## Crystals of space group Cm: effective electron mass and minimum direct gap

The table below lists 15 crystals of space group Cm with their effective electron mass and minimum direct gap, all calculated with PBEsol in ABINIT 10.8.3.

```
crystal      electron mass (mₑ)  minimum direct gap (eV)
LuGa3O6                   0.266                      2.3
Al5Ga3N8                  0.260                      3.2
Al2GaIn5N8                0.094                      0.6
AlGa3B2N6                 0.387                      2.8
Sc2GaInO6                 0.387                      3.5
ZrSiC2                    0.613                      0.4
Y2GaN3                    0.273                      1.8
KAgCl2                    0.401                      2.0
Ga3InO6                   0.215                      1.9
LiAgF2                    0.744                      1.1
Zn3Cd4Te6Se               0.064                      0.7
Ga5InN6                   0.135                      1.2
Sc3Al2GaN6                0.730                      2.6
ScAl3O6                   0.401                      3.5
ScAlGaInO6                0.342                      2.9
```

LiAgF2 has the largest effective electron mass of the table, 0.744 mₑ. At the other end is Zn3Cd4Te6Se, with 0.064 mₑ. If we compare the minimum direct gap with the effective electron mass, no consistent pattern appears for these crystals. Calculations of this kind do not tell us whether all of these crystals can actually be made. Some of them exist only on paper.